The table lists Young's modulus and elastic constant C12 for 10 crystals of space group P4mm, calculated with PET-MAD-S 1.6 in UPET.

\begin{tabular}{lrr}
\hline
crystal & Young's modulus (GPa) & C12 (GPa) \\
\hline
Zr2Ge2PI & 88.5 & 52 \\
ScAl2GaN4 & 413.2 & 46 \\
YPd3Ge & 102.2 & 69 \\
YHfCu2Si4 & 182.5 & 65 \\
BaSrCu2S2F2 & 80.5 & 36 \\
Ca4AlBi & 42.1 & 21 \\
Ti3Al11W2 & 148.1 & 130 \\
BaPd2GeP & 100.8 & 45 \\
K2Na2PBr & 22.0 & -2 \\
CsY2AsC & 40.2 & 38 \\
\hline
\end{tabular}

As a rule, though not without exceptions, the elastic constant C12 is higher for crystals whose Young's modulus is higher. The tendency does not hold for ScAl2GaN4 and YPd3Ge. Although the Young's modulus of ScAl2GaN4 is higher (413.2 GPa compared with 102.2 GPa), its elastic constant C12 of 46 GPa is lower than the 69 GPa of YPd3Ge.